Each row is one of 9 films with (11-20) faces. The columns give the density of states near the Fermi level and work function. These were calculated in GPAW 26.7.0 with LDA. All structures had been relaxed with PBEsol first. That is a different method from the one used here.

\begin{tabular}{lrrrr}
\hline
crystal & crystal structure & film & DOS within 0.2 eV of the Fermi level (states/eV per atom) & work function (eV) \\
\hline
Si3GeC2(11-20) & P3m1 & 9.8 Å & 0.08 & 4.7 \\
TiNbC2(11-20) & R-3m & 9.3 Å & 0.36 & 4.2 \\
PdPt(11-20) & R-3m & 9.6 Å & 1.92 & 5.4 \\
WP(11-20) & WC type & 9.6 Å & 0.74 & 5.0 \\
TaN(11-20) & WC type & 8.8 Å & 0.50 & 4.7 \\
MnTe(11-20) & wurtzite & 8.9 Å & 0.58 & 4.8 \\
Lu2YB6(11-20) & – & 10 Å, Y at the surface & 0.44 & 3.2 \\
Si6SnC(11-20) & R3m & 11.2 Å & 0.25 & 4.3 \\
PtTe(11-20) & R-3m & 7.9 Å & 0.50 & 5.1 \\
\hline
\end{tabular}

Crystals with a larger work function mostly have a higher density of states near the Fermi level. The tendency does not hold for Si3GeC2(11-20) and Lu2YB6(11-20). The work function of Si3GeC2(11-20) is larger (4.7 eV, against 3.2 eV for Lu2YB6(11-20)). Its density of states near the Fermi level is lower (0.08 states/eV per atom, against 0.44 states/eV per atom). The work function ranges from 3.2 eV for Lu2YB6(11-20) to 5.4 eV for PdPt(11-20).